In this example, 10 crystals that contain tantalum are compared. Their basal-plane Drude plasma energy, volume per atom, basal-plane product of resistivity and mean free path and bulk modulus were calculated with PBEsol, using VASP.

| crystal | basal-plane Drude plasma energy (eV) | volume per atom (Å³) | basal-plane product of resistivity and mean free path (×10⁻¹⁶ Ω m²) | bulk modulus (GPa) |
|---|---|---|---|---|
| Ta3Mo2 (I4/mmm) | 7.68 | 16.588 | 5.863 | 238.50 |
| ZrTaCN (P4/mmm) | 7.48 | 11.448 | 7.873 | 296.82 |
| Ta2WMo3 (P4/mmm) | 7.32 | 16.086 | 8.060 | 265.26 |
| HfTaNbC3 (I4mm) | 6.31 | 11.346 | 9.592 | 306.51 |
| HfTa2C3 (P-3m1) | 6.23 | 11.333 | 10.425 | 311.35 |
| TaSi2 (I4/mmm) | 6.00 | 14.419 | 11.801 | 192.97 |
| TaNi (P4/nmm) | 5.21 | 14.071 | 9.059 | 230.95 |
| TaV2CN2 (P3m1) | 4.21 | 9.401 | 9.276 | 331.20 |
| Ta2Be (I4/mcm) | 3.89 | 14.466 | 13.421 | 196.79 |
| Ta2NbN3 (P-6) | 3.25 | 11.248 | 31.965 | 318.70 |

For TaV2CN2, the bulk modulus is highest in the table, at 331.20 GPa. For TaSi2, it is lowest, at 192.97 GPa. It can be seen that volume per atom and bulk modulus mostly run in opposite directions: the crystals with a larger volume per atom usually have a lower bulk modulus. An exception to this tendency is formed by Ta3Mo2 and TaSi2. The volume per atom of Ta3Mo2 is larger (16.588 Å³ against 14.419 Å³), yet its bulk modulus (238.50 GPa) is higher than that of TaSi2 (192.97 GPa). A second case of this kind is given by Ta2WMo3 and TaNi. The volume per atom is 16.086 Å³ for Ta2WMo3 and 14.071 Å³ for TaNi, so it is larger for Ta2WMo3. The bulk modulus, however, is 265.26 GPa for Ta2WMo3 and 230.95 GPa for TaNi, which means that it is higher for Ta2WMo3. Some of the crystals considered here exist only on paper, and calculations of this kind cannot show whether all of them can be made.